This entry records calculated mean nearest-neighbour distance and band gap for 13 films that contain aluminium. All values were obtained with r2SCAN as implemented in the unnamed code.

| crystal | crystal structure | film | mean nearest-neighbour distance (Å) | band gap (eV) |
|---|---|---|---|---|
| AlCo(001) | P2_13 | 4.6 Å | 2.3356 | 0.00 |
| Al2Au(111) | antifluorite | 3.5 Å | 2.5098 | 0.00 |
| AlCu6Sn(001) | – | 10 Å, Al at the surface | 2.5350 | 0.00 |
| Ti2Al7Cu9(100) | – | 9 Å, Ti at the surface | 2.4664 | 0.00 |
| Al2In2CoAu(11-20) | R-3m | 4.2 Å | 2.5213 | 0.00 |
| AlIn4Sb5(010) | Cm | 6.9 Å | 2.7689 | 0.44 |
| Al4C3(11-20) | R-3m | 5.0 Å | 1.9455 | 0.48 |
| YAlInN3(11-20) | P3m1 | 9.7 Å | 2.0419 | 0.83 |
| Al2GaInSbAs3(010) | Cm | 10.4 Å | 2.4898 | 1.09 |
| Al2InN3(11-20) | P3m1 | 4.9 Å | 1.8660 | 1.11 |
| ScAlN2(110) | P4/mmm | 8.6 Å | 2.0645 | 1.84 |
| NbAlO4(100) | P2_1 | 9.7 Å | 1.8609 | 3.02 |
| Al3GaO6(11-20) | R-3 | 7.3 Å | 1.7711 | 3.86 |

The largest mean nearest-neighbour distance in the table belongs to AlIn4Sb5(010), at 2.7689 Å. The smallest belongs to Al3GaO6(11-20), at 1.7711 Å. Crystals with a larger band gap tend to have a smaller mean nearest-neighbour distance. The tendency does not hold for AlIn4Sb5(010) and AlCo(001). Although the band gap of AlIn4Sb5(010) is larger (0.44 eV, compared with 0.00 eV), its mean nearest-neighbour distance of 2.7689 Å is larger than the 2.3356 Å of AlCo(001). The comparison of Al2GaInSbAs3(010) with Al4C3(11-20) gives one more exception. Al2GaInSbAs3(010) has the larger band gap (1.09 eV, against 0.48 eV for Al4C3(11-20)), while its mean nearest-neighbour distance of 2.4898 Å is nonetheless larger than the 1.9455 Å found for Al4C3(11-20). For Al2GaInSbAs3(010) and Al2InN3(11-20) the band gap is 1.09 eV and 1.11 eV, nearly equal, whereas the mean nearest-neighbour distance is clearly different, 2.4898 Å and 1.8660 Å.